Entries: 13 films that contain gallium. For each, electron affinity, ionisation energy and band gap as calculated with WC (GPAW 26.7.0). Crystal structures were relaxed with r2SCAN before these calculations.

| crystal | crystal structure | film | electron affinity (eV) | ionisation energy (eV) | band gap (eV) |
|---|---|---|---|---|---|
| Ga2AsN(11-20) | R3m | 3.6 Å | 3.2 | 5.4 | 2.2 |
| GaInAsN(11-20) | P3m1 | 3.8 Å | 3.4 | 5.3 | 1.9 |
| Ga2In3As5(100) | Imm2 | 4.2 Å | 3.5 | 5.1 | 1.6 |
| Ga3In2Sb5(100) | Imm2 | 4.4 Å | 3.7 | 4.7 | 1.1 |
| Ga5Sb3As2(100) | Imm2 | 4.2 Å | 3.7 | 4.9 | 1.2 |
| Ga5As2P3(100) | C2 | 17.5 Å | 3.7 | 4.8 | 1.1 |
| Ga2InAs2P(100) | Imm2 | 8.1 Å | 4.0 | 5.1 | 1.1 |
| GaAs(110) | zinc blende | 8.0 Å | 4.0 | 5.0 | 1.0 |
| GaIn2SbAs2(010) | Imm2 | 12.9 Å | 4.1 | 4.6 | 0.5 |
| AlGaSbAs(11-20) | R3m | 8.3 Å | 4.1 | 4.9 | 0.8 |
| GaIn2P3(010) | Imm2 | 6.1 Å | 4.4 | 5.0 | 0.7 |
| Ga2PN(11-20) | P3m1 | 5.3 Å | 4.4 | 5.4 | 1.0 |
| GaTlSe2(100) | I4/mcm | 15.9 Å | 5.0 | 5.6 | 0.6 |

Ionisation energy and band gap show no consistent trend here. The 4 crystals that contain antimony average 4.8 eV in ionisation energy. The others average 5.2 eV. GaTlSe2(100) has the highest ionisation energy in the table, 5.6 eV. GaIn2SbAs2(010) has the lowest, 4.6 eV.